The values in the table were obtained from rSCAN calculations in VASP and cover the effective electron mass, minimum direct gap and effective hole mass of 9 crystals that contain zinc. The crystal structures had been relaxed beforehand with PBEsol. The mean atomic mass was derived from the formula of each crystal rather than calculated.

```
crystal             mean atomic mass (u)  electron mass (mₑ)  minimum direct gap (eV)  hole mass (mₑ)
Zn2HgTe2Se (I-4m2)                   111                0.06                      0.7             0.1
MgZn4Se2S3 (R3m)                      54                0.19                      2.3             0.4
Zn2SeS (R3m)                          60                0.17                      2.1             0.3
Zn2CdTe2Se (I-4m2)                    96                0.11                      1.3             0.2
ZnGeN2 (R-3m)                         42                0.35                      1.5             0.6
Zn2TeSe (P3m1)                        84                0.14                      1.0             0.3
Zn3Cd2Te5 (R3m)                      106                0.11                      1.3             0.3
MgZn2Cd2Te5 (Imm2)                   102                0.12                      1.6             0.3
Zn2In2CdO6 (R3m)                      52                0.17                      0.8             1.3
```

Zn2In2CdO6 gave the largest effective hole mass of all the crystals listed (1.3 mₑ), and Zn2HgTe2Se gave the smallest effective hole mass (0.1 mₑ). The mean atomic mass and the effective hole mass mostly ran in opposite directions: crystals with a higher mean atomic mass generally showed a smaller effective hole mass. Against this tendency, Zn3Cd2Te5 had a higher mean atomic mass than Zn2CdTe2Se (106 u against 96 u) but an effective hole mass that was larger (0.3 mₑ against 0.2 mₑ). Averaged over the 5 crystals that contain tellurium, the effective hole mass was 0.2 mₑ. For the other crystals, the mean was 0.7 mₑ.